Using r2SCAN in VASP 6.6.1, we calculated the ionisation energy and minimum direct gap of 13 films with (10-10) faces, and the results are collected in the table below. Each structure had first been relaxed with PBE, a separate method from that used for the calculations themselves.

```
crystal,crystal structure,film,ionisation energy (eV),minimum direct gap (eV)
YAl2N3(10-10),P-3m1,13.4 Å,2.24,0.55
C(10-10),P6_3/mmc,"8.7 Å, H-capped",3.12,2.65
SiGe3(10-10),P6_3mc,"7.0 Å, H-capped",4.75,1.32
InAs(10-10),wurtzite,15.1 Å,5.11,0.62
BP(10-10),wurtzite,13.9 Å,5.11,1.68
Zn3TeSe2(10-10),–,"10 Å, Te at the surface",5.15,1.51
CdTe(10-10),wurtzite,16.2 Å,5.57,1.48
TiTl2As2S6(10-10),P-3,17.2 Å,5.66,1.36
AlN(10-10),wurtzite,16.3 Å,5.84,3.33
ZnSe(10-10),–,"10 Å, Se at the surface",5.98,2.14
K2PtF6(10-10),P-3m1,5.1 Å,6.03,2.86
Li3Al2GaO6(10-10),P31m,9.3 Å,6.19,2.58
LiCl(10-10),wurtzite,10.2 Å,7.84,6.49
```

No crystal in the table has an ionisation energy above that of LiCl(10-10), which comes to 7.84 eV, and none falls below that of YAl2N3(10-10), at 2.24 eV. On the whole, crystals with a larger minimum direct gap also have a higher ionisation energy, though the rule is not strict. One pair that breaks the pattern is C(10-10) and TiTl2As2S6(10-10). Although C(10-10) has a larger minimum direct gap (2.65 eV, compared with 1.36 eV for TiTl2As2S6(10-10)), its ionisation energy is lower (3.12 eV, compared with 5.66 eV). AlN(10-10) and Li3Al2GaO6(10-10) break the pattern too: AlN(10-10) has the larger minimum direct gap (3.33 eV against 2.58 eV), yet its ionisation energy, at 5.84 eV, is lower than that of Li3Al2GaO6(10-10) (6.19 eV).